### Effective hole mass, lattice parameter a and effective electron mass of crystals of space group P31m that contain nitrogen

This table gives calculated values of effective hole mass, lattice parameter a and effective electron mass for 8 crystals of space group P31m that contain nitrogen. The calculations were done with r2SCAN in the unnamed code.

| crystal | hole mass (mₑ) | a (Å) | electron mass (mₑ) |
|---|---|---|---|
| In5BN6 | 0.178 | 5.8613 | 0.1 |
| GaIn2B3P3N3 | 0.335 | 5.7213 | 0.2 |
| AlGa2In3N6 | 0.344 | 5.7886 | 0.1 |
| Ga6AsN5 | 0.394 | 5.7459 | 0.1 |
| B6PN5 | 0.629 | 4.6245 | 0.4 |
| Sc3Al3Ga5BN12 | 0.753 | 5.5182 | 0.3 |
| Sc3Al3In5BN12 | 0.852 | 5.7886 | 0.2 |
| Sc3Al3GaB5N12 | 0.987 | 5.1681 | 1.3 |

Broadly speaking, where the effective electron mass is larger, the lattice parameter a is smaller. Not every pair follows this. The lattice parameter a of Sc3Al3In5BN12 (5.7886 Å) is larger than that of Ga6AsN5 (5.7459 Å), even though Sc3Al3In5BN12 has a larger effective electron mass, 0.2 mₑ against 0.1 mₑ. Of the crystals in the table, In5BN6 has the largest lattice parameter a, at 5.8613 Å, and B6PN5 has the smallest, at 4.6245 Å.